## Volume per atom, band gap and extinction coefficient at 589 nm for a set of crystals that contain silicon

The table lists volume per atom, band gap and extinction coefficient at 589 nm for 6 crystals that contain silicon. All values were calculated with LAK in VASP 6.6.1.

```
crystal,structure,volume per atom (Å³),band gap (eV),extinction coefficient at 589 nm
CuSiAsS,R3m,19.857,0.597,0.46
MgSiO3,Cmcm,8.168,6.193,0.00
SiO2,P3_221,12.537,6.548,0.00
Hf5Si3,P6_3/mcm,18.717,0.000,2.95
ZnSiO3,R3c,8.518,4.628,0.00
Ti5Si3,P6_3/mcm,15.689,0.000,3.53
```

As a tendency, a higher extinction coefficient at 589 nm goes with a smaller band gap. The mean extinction coefficient at 589 nm is 0.00 among the 3 crystals that contain oxygen. It is 2.31 among the others.